Listed here are 7 crystals with the Heusler structure with their maximum atomic spin moment and volume per atom, as calculated with r2SCAN in GPAW 26.7.0. Unlike the other columns, the mean atomic mass comes from the formula and not from any calculation.

```
crystal	max. spin moment of an atom (μB)	volume per atom (Å³)	mean atomic mass (u)
VAlCo2	1.12	11.8	49
MnCo2Si	3.08	11.0	50
NbAlCo2	1.18	13.1	59
MnCo2Ge	3.15	11.6	61
CrRu2Si	2.13	12.8	71
MnCo2Sn	3.34	13.2	73
CuRu2Sn	0.66	14.7	96
```

The volume per atom ranges from 11.0 Å³ for MnCo2Si to 14.7 Å³ for CuRu2Sn. I see a general tendency for the volume per atom to be larger in crystals whose mean atomic mass is higher. MnCo2Si has a higher mean atomic mass than VAlCo2 (50 u against 49 u), yet its volume per atom is smaller: 11.0 Å³ against 11.8 Å³. I compared the 3 crystals that contain manganese with the remainder. Their mean volume per atom is 11.9 Å³, that of the others 13.1 Å³. In the series MnCo2Si 11.0 Å³, MnCo2Ge 11.6 Å³, MnCo2Sn 13.2 Å³ a single element is replaced by the next one down its group each time, and each replacement raises the volume per atom.